Computed heat capacity at 300 K, entropy at 298 K, bulk modulus and Grüneisen parameter of crystals that contain germanium

Each row holds one of 9 crystals that contain germanium. The columns give heat capacity at 300 K, entropy at 298 K, bulk modulus and Grüneisen parameter. The values come from calculations with PBEsol in VASP.

```
crystal             isobaric heat capacity at 300 K (J/(K·mol of atoms))  entropy at 298 K (J/(K·mol of atoms))  bulk modulus (GPa)  Grüneisen parameter at 300 K
RuWGe2 (Heusler)                                                   25.68                                  39.25              225.02                          3.22
Mg2Ge (Pnma)                                                       24.23                                  32.58               55.18                          1.69
SrRh2Ge2 (I4/mmm)                                                  24.08                                  33.61               98.27                          1.47
Li2AuGe (F-43m)                                                    23.23                                  31.25               72.02                          1.82
Hf2SiGeS2 (P-4m2)                                                  22.73                                  27.14              144.10                          1.58
Co4Si3Ge (R3)                                                      21.94                                  21.96              226.71                          1.86
Li2Al2SiGe (P-4m2)                                                 21.70                                  22.37               63.25                          1.15
Ca3Ga3GeSn2H3 (R3)                                                 20.38                                  29.40               49.92                          1.32
BaAlGeH (P3m1)                                                     19.14                                  27.13               50.82                          1.19
```

In most pairs of crystals, the one with the larger Grüneisen parameter also has the higher bulk modulus. One exception is Mg2Ge. Its Grüneisen parameter of 1.69 exceeds the 1.47 of SrRh2Ge2. Its bulk modulus, 55.18 GPa, is nevertheless lower than the 98.27 GPa of SrRh2Ge2. The bulk modulus ranges from 49.92 GPa for Ca3Ga3GeSn2H3 to 226.71 GPa for Co4Si3Ge. Not every crystal listed here is known to be makeable. Some exist only as calculated structures.